The following table gives calculated values for the formation energy, minimum direct gap and volume per atom of 9 crystals of space group P-6m2. All values come from PBE+D3(BJ) calculations performed in VASP.

\begin{tabular}{lrrr}
\hline
crystal & formation energy (eV/atom) & minimum direct gap (eV) & volume per atom (Å³) \\
\hline
W3MoS8 & -0.96 & 1.50 & 17.37 \\
BP & 0.02 & 0.74 & 15.41 \\
ZnPbSe2 & -0.34 & 0.19 & 30.79 \\
CaInH2N & 0.10 & 0.61 & 19.38 \\
B6PN5 & -0.52 & 0.48 & 10.17 \\
MgHgSe2 & -0.55 & 0.26 & 29.26 \\
WMoSe4 & -0.62 & 1.33 & 19.80 \\
AlGa3B2N6 & -0.02 & 1.51 & 13.56 \\
GaInTe2 & -0.27 & 0.21 & 32.33 \\
\hline
\end{tabular}

The extremes of the formation energy in this set are CaInH2N, at 0.10 eV/atom, and W3MoS8, at -0.96 eV/atom, the former being the highest and the latter the lowest. In these data the formation energy shows no consistent dependence on the volume per atom. Splitting the table into the 3 crystals that contain nitrogen and the remainder gives mean formation energies of -0.15 eV/atom and -0.45 eV/atom, respectively.